For 8 point defects in crystals that contain antimony, I give the outward shift of the neighbours, defect formation energy and maximum shift of a host atom below. These are calculated values, obtained with PET-OMAD-S as implemented in UPET 0.3.1.

<table>
<tr><th>crystal</th><th>crystal structure</th><th>defect</th><th>mean outward shift of neighbours (Å)</th><th>defect formation energy (eV)</th><th>max. shift of a host atom (Å)</th></tr>
<tr><td>YSb</td><td>rock salt</td><td>Sb vacancy, cell of 31 atoms</td><td>0.06</td><td>0.8</td><td>0.058</td></tr>
<tr><td>Ga3SbAsP</td><td>P3m1</td><td>As-on-P antisite, cell of 24 atoms</td><td>0.06</td><td>0.1</td><td>0.064</td></tr>
<tr><td>In3Sb2As</td><td>P-3m1</td><td>As-on-In antisite (next to 6 Sb), cell of 24 atoms</td><td>-0.09</td><td>0.2</td><td>0.090</td></tr>
<tr><td>GaInSbAs</td><td>Pmm2</td><td>As-on-Sb antisite, cell of 32 atoms</td><td>-0.13</td><td>-0.3</td><td>0.133</td></tr>
<tr><td>YPtSb</td><td>half-Heusler</td><td>Pt vacancy, cell of 23 atoms</td><td>-0.06</td><td>1.6</td><td>0.146</td></tr>
<tr><td>Al4GaSb5</td><td>Imm2</td><td>Sb-on-Ga antisite, cell of 50 atoms</td><td>0.21</td><td>1.1</td><td>0.213</td></tr>
<tr><td>GaInSb2</td><td>R3m</td><td>Sb-on-Ga antisite (site 1 of 2), cell of 32 atoms</td><td>0.20</td><td>1.0</td><td>0.238</td></tr>
<tr><td>GaIn2Sb3</td><td>P3m1</td><td>Ga vacancy, +2% biaxial strain in the (0001) plane, cell of 23 atoms</td><td>-0.31</td><td>2.1</td><td>0.906</td></tr>
</table>

For maximum shift of a host atom, the range runs from 0.058 Å for the Sb vacancy in YSb up to 0.906 Å for the Ga vacancy in GaIn2Sb3. The maximum shift of a host atom and the defect formation energy tend to rise together in this table. The As-on-Sb antisite in GaInSbAs and the Sb vacancy in YSb do not fit the tendency. With 0.133 Å against 0.058 Å, the As-on-Sb antisite in GaInSbAs has the larger maximum shift of a host atom, while its defect formation energy of -0.3 eV is lower than the 0.8 eV of the Sb vacancy in YSb.